Table of mean nearest-neighbour distance, density and density of states near the Fermi level for crystals of space group P6_3/mmc that contain carbon

Listed below are 6 crystals of space group P6_3/mmc that contain carbon with their mean nearest-neighbour distance, density and density of states near the Fermi level, all calculated with PW91 using VASP.

```
crystal	mean nearest-neighbour distance (Å)	density (g/cm³)	DOS within 0.2 eV of the Fermi level (states/eV per atom)
Ti2CS	2.25	4.628	0.267
V2InC	2.26	7.037	0.683
Ti2InC	2.36	6.072	0.325
Ta2InC	2.40	12.797	0.427
Nb2InC	2.41	8.104	0.467
Hf2InC	2.49	11.269	0.252
```

Among these crystals, the mean nearest-neighbour distance is largest for Hf2InC (2.49 Å) and smallest for Ti2CS (2.25 Å). The mean nearest-neighbour distance and the density tend to rise together across the table. Ti2InC has a larger mean nearest-neighbour distance than V2InC, 2.36 Å against 2.26 Å. Its density is nevertheless lower, 6.072 g/cm³ against 7.037 g/cm³.